Results for crystals of three elements: minimum direct gaps

The table below holds the minimum direct gaps of 19 crystals of three elements, obtained from AM05 calculations performed in VASP 6.6.1. Prior relaxation of the structures used PBEsol. The mean atomic mass is not a calculated result but follows from the chemical formula.

```
crystal   structure  minimum direct gap (eV)  mean atomic mass (u)
K3ScF6        Fm-3m                      6.5                  27.6
ScAlO3          R3c                      4.8                  24.0
YTaO4          P2/c                      4.4                  55.6
YTaO4          C2/c                      4.1                  55.6
Si3Ge3N8        P-6                      3.1                  29.6
HfSnO4       I4_1/a                      3.1                  60.2
Si3Ge3N8         C2                      3.1                  29.6
LaTaO4        I-4m2                      3.0                  64.0
Zr3N2O3      Cmc2_1                      2.8                  43.7
BaSr2S3       P-3m1                      2.5                  68.1
GaInO3          R-3                      1.9                  46.5
Al2AsP         P3m1                      1.9                  40.0
SnTeO4         Pnma                      1.5                  51.7
NaNbS2     P6_3/mmc                      1.4                  45.0
Sc3Al2N5       C2/m                      1.3                  25.9
ZrSiC2         P3m1                      0.9                  35.8
GeSe4C         C2/m                      0.7                  66.8
Sc3InN4      I4/mmm                      0.6                  38.2
Si5Ge2C3         C2                      0.5                  32.2
```

With 6.5 eV, K3ScF6 shows the largest minimum direct gap. Si5Ge2C3 shows the smallest, with 0.5 eV. Knowing the mean atomic mass of a crystal in this table says little about its minimum direct gap. A mean minimum direct gap of 0.7 eV is found for the 3 crystals that contain carbon, against 2.9 eV for all others.